Each row of the table is one of 9 films that contain phosphorus. The columns give density of states near the Fermi level, work function and surface energy, calculated with PBE and the program Quantum ESPRESSO 7.5.

```
crystal         crystal structure    film  DOS within 0.2 eV of the Fermi level (states/eV per atom)  work function (eV)  surface energy (J/m²)
KMnP(100)                  P4/nmm   7.6 Å                                                       0.67                 3.1                  0.647
Nb4PC2S(11-20)              P-6m2   5.0 Å                                                       0.54                 4.1                  2.050
Ga2SbP(11-20)                R-3m   7.4 Å                                                       0.40                 4.2                  0.477
ZrNiP2(100)                P4/nmm   5.4 Å                                                       0.67                 4.3                  1.569
VMnP(100)                  P4/nmm   3.5 Å                                                       1.14                 4.4                  2.184
Nb2AsP(010)                  Imm2   5.1 Å                                                       0.97                 4.4                  2.476
Nb3AsP2(010)                 Imm2  15.2 Å                                                       0.47                 4.6                  2.411
VCoP2(11-20)             P6_3/mmc   4.9 Å                                                       0.54                 4.9                  1.815
WP(100)                      Pnma  11.5 Å                                                       0.49                 4.9                  2.218
```

For VMnP(100) the density of states near the Fermi level is 1.14 states/eV per atom, the highest value in the table. For Ga2SbP(11-20) it is 0.40 states/eV per atom, the lowest value. Sorting by the surface energy does not put the density of states near the Fermi level in any clear order. The two quantities appear unrelated here. The surface energy hardly separates VMnP(100) from WP(100): 2.184 J/m² against 2.218 J/m². The density of states near the Fermi level separates them clearly: 1.14 states/eV per atom against 0.49 states/eV per atom.